Below are 10 films that contain copper. The columns give their density of states near the Fermi level and work function. These values come from PBE+D3(BJ) calculations in CP2K. The geometry of each crystal was first relaxed with PBE.

| crystal | crystal structure | film | DOS within 0.2 eV of the Fermi level (states/eV per atom) | work function (eV) |
|---|---|---|---|---|
| MgAl2Cu(001) | Cmcm | 3.6 Å | 0.83 | 4.133 |
| BaCu(10-10) | P6_3/mmc | 11.6 Å | 0.74 | 2.592 |
| CuO(101) | P4_2/mmc | 5.1 Å | 0.64 | 5.540 |
| LaAl3Cu(100) | I4mm | 6.5 Å | 0.62 | 3.761 |
| LuInCu2(110) | Heusler | 4.6 Å | 0.58 | 3.629 |
| Cu3AuSn4(10-10) | P-3m1 | 3.7 Å | 0.52 | 4.382 |
| CuSe2(100) | Pnnm | 12.7 Å | 0.51 | 5.019 |
| In4CuAg(100) | I422 | 10.3 Å | 0.49 | 3.837 |
| Cu2GeSe3(100) | Imm2 | 6.1 Å | 0.39 | 5.065 |
| CuAuSn4Bi4(100) | C2 | 9.9 Å | 0.38 | 3.817 |

There is no clear trend of the work function with the density of states near the Fermi level in this table. The work function ranges from 2.592 eV to 5.540 eV. The low end is BaCu(10-10). The high end is CuO(101).